Computed band gap, mean nearest-neighbour distance and formation energy for a set of crystals that contain aluminium

For 7 crystals that contain aluminium we collect here the band gap, mean nearest-neighbour distance and formation energy, obtained from calculations with PBEsol in Quantum ESPRESSO. The mean atomic mass is not a result of the calculations. It follows directly from the chemical formula.

| crystal | band gap (eV) | mean nearest-neighbour distance (Å) | mean atomic mass (u) | formation energy (eV/atom) |
|---|---|---|---|---|
| MgAl4CuO8 (F-43m) | 0.000 | 1.922 | 23.13 | -2.69 |
| La2Y2ScAl3O12 (P-4) | 3.507 | 1.992 | 38.68 | -3.42 |
| Al5InP2N4 (P3m1) | 0.000 | 1.998 | 30.64 | -0.80 |
| YSc2AlN4 (I-4m2) | 0.319 | 2.175 | 32.73 | -1.65 |
| AlSb2P2N (P3m1) | 0.000 | 2.339 | 57.74 | 0.21 |
| Al4Ni (I4/mmm) | 0.000 | 2.603 | 33.32 | -0.26 |
| Cs2AlInCl6 (Fm-3m) | 2.606 | 2.682 | 62.03 | -1.67 |

As a rule, crystals with a larger mean nearest-neighbour distance also tend to have a higher mean atomic mass, though the tendency is not strict. The tendency breaks down for YSc2AlN4 and La2Y2ScAl3O12: YSc2AlN4 has the larger mean nearest-neighbour distance of the two (2.175 Å against 1.992 Å), yet its mean atomic mass (32.73 u) is lower than that of La2Y2ScAl3O12 (38.68 u).